**On the outward shift of the neighbours and gap between filled and empty levels of point defects in crystals that contain lead**

The following table holds calculated outward shift of the neighbours and gap between filled and empty levels for 11 point defects in crystals that contain lead. The calculations used r2SCAN+rVV10 and were run in the unnamed code.

```
crystal,crystal structure,defect,mean outward shift of neighbours (Å),gap between filled and empty levels (eV)
Ti2SnPb3O9,Cm,"O vacancy (site 2 of 6), cell of 44 atoms",-0.176,2.23
CaHf2PbO6,Imm2,"O vacancy (site 1 of 3), cell of 39 atoms",0.106,1.40
YTaPb2O6,Amm2,"Pb vacancy, cell of 29 atoms",0.414,0.93
Pb6Te2Se3S,C2/m,"Se-on-Pb antisite (site 2 of 2), cell of 36 atoms",0.038,0.65
Cd4PbS5,C2/m,"S vacancy (next to 4 Cd and 2 Pb), cell of 29 atoms",-0.079,0.41
SnPbTeS,R3m,"S vacancy, cell of 27 atoms",-0.072,0.22
CdPbPF,P4/nmm,"Pb-on-P antisite, cell of 32 atoms",0.047,0.00
PbBr2,P3m1,"Br-on-Pb antisite (site 2 of 3), cell of 36 atoms",0.090,0.00
Pb2Bi2Te5,P-3m1,"Te-on-Bi antisite, cell of 36 atoms",0.124,0.00
PbS,–,"Pb vacancy, sheet, cell of 35 atoms",0.104,0.00
Pb2SeS,P2/m,"Pb vacancy (site 2 of 4), cell of 23 atoms",0.097,0.00
```

The table shows no clear relation between gap between filled and empty levels and outward shift of the neighbours. Of the crystals in the table, the Pb vacancy in YTaPb2O6 has the largest outward shift of the neighbours, 0.414 Å, and the O vacancy in Ti2SnPb3O9 the smallest outward shift of the neighbours, −0.176 Å.